All minimum direct gap, density, effective hole mass and mean nearest-neighbour distance values in the following table come from r2SCAN+D3(BJ) calculations in the unnamed plane-wave code. The table covers 10 crystals that contain hydrogen.

```
crystal     structure  minimum direct gap (eV)  density (g/cm³)  hole mass (mₑ)  mean nearest-neighbour distance (Å)
H9C14I           Pnma                    2.744              1.9           3.442                               1.1757
H4C8N             P-1                    1.605              1.4           3.014                               1.1695
H2C4NO         P2_1/c                    3.320              1.6           2.457                               1.2187
ZnH6C2         P2_1/c                    4.866              1.9           1.769                               1.1850
PTeH2C8F3         P-1                    1.294              2.6           1.471                               1.3616
ZnSi2H6        P2_1/c                    3.163              1.9           1.381                               1.5892
H2Se6C7           P-1                    1.100              3.6           1.330                               1.4935
HgH4C3Br2N        P-1                    2.922              4.1           1.214                               1.5163
H3C4S3N        P2_1/c                    0.849              1.8           1.041                               1.3517
Au5HI4         I4/mmm                    0.295              7.9           0.361                               2.2935
```

The largest effective hole mass in the table belongs to H9C14I (3.442 mₑ), the smallest to Au5HI4 (0.361 mₑ). In most cases, the crystals whose mean nearest-neighbour distance is larger are those whose effective hole mass is smaller. Not every pair fits. The effective hole mass of ZnSi2H6 is larger than that of H3C4S3N (1.381 mₑ against 1.041 mₑ), although the mean nearest-neighbour distance of ZnSi2H6 is larger (1.5892 Å against 1.3517 Å).